**Density and volume per atom for crystals of space group Pmmn**

The table lists density and volume per atom for 12 crystals of space group Pmmn, calculated with MACE-MPA-0 in MACE 0.3.16. Unlike the other columns, mean atomic mass is taken from the formula rather than calculated.

```
crystal    mean atomic mass (u)  density (g/cm³)  volume per atom (Å³)
Au3Pd3Ir4                 167.9            17.86                 15.61
AgRu                      104.5            11.13                 15.59
Ni3Sb                      74.5             9.61                 12.86
CoAg                       83.4             9.45                 14.65
Hg2SeS                    128.1             9.13                 23.30
AlCo3                      50.9             7.38                 11.46
Ta2O5                      63.1             7.38                 14.20
HfTiSi2                    70.6             7.25                 16.18
In3Sn                     115.8             6.99                 27.49
InAlN2                     42.5             6.54                 10.77
ZnCu2O3                    40.1             6.16                 10.80
CaTi2O5                    27.0             3.31                 13.54
```

Of all entries, In3Sn has the largest volume per atom (27.49 Å³) and InAlN2 the smallest (10.77 Å³). Crystals with a larger volume per atom mostly have a higher mean atomic mass as well. Compare Ta2O5 with Ni3Sb. With 14.20 Å³, Ta2O5 has the larger volume per atom (against 12.86 Å³), yet its mean atomic mass of 63.1 u is lower than the 74.5 u of Ni3Sb. HfTiSi2 and AgRu are another exception. HfTiSi2 has the larger volume per atom (16.18 Å³ against 15.59 Å³), yet its mean atomic mass is lower than that of AgRu (70.6 u against 104.5 u). Au3Pd3Ir4 and AgRu have nearly the same volume per atom (15.61 Å³ and 15.59 Å³) but clearly different mean atomic masses (167.9 u and 104.5 u).